**Computed elastic constant C13 and volume per atom: crystals that contain phosphorus**

Using the unnamed code with PBE, we computed elastic constant C13 and volume per atom for 10 crystals that contain phosphorus. The values follow.

```
crystal     structure  C13 (GPa)  volume per atom (Å³)
Sn3P4          P6_3/m         25                30.247
Al2PN           P-4m2         94                15.075
BaCaGa4P4       P-3m1         29                22.835
Al2GaIn2P5        R3m         37                23.011
B4P3N             R3m         53                10.379
MgCuP           P-62m         51                14.903
Ga2In3P5        I-4m2         49                24.124
YAlP2            P3m1         48                25.883
Ni6Sn2P         P-62m        117                13.498
AuPS4             I-4         21                23.980
```

Ni6Sn2P shows the highest elastic constant C13 here (117 GPa), while AuPS4 shows the lowest (21 GPa). Where the volume per atom is larger, the elastic constant C13 is usually lower. One case against the tendency is Ga2In3P5 versus BaCaGa4P4: volume per atom 24.124 Å³ against 22.835 Å³, but elastic constant C13 49 GPa against 29 GPa, so the elastic constant C13 of Ga2In3P5 is higher. Compared with AuPS4, YAlP2 too has a larger volume per atom (25.883 Å³ to 23.980 Å³) and yet a higher elastic constant C13 (48 GPa to 21 GPa).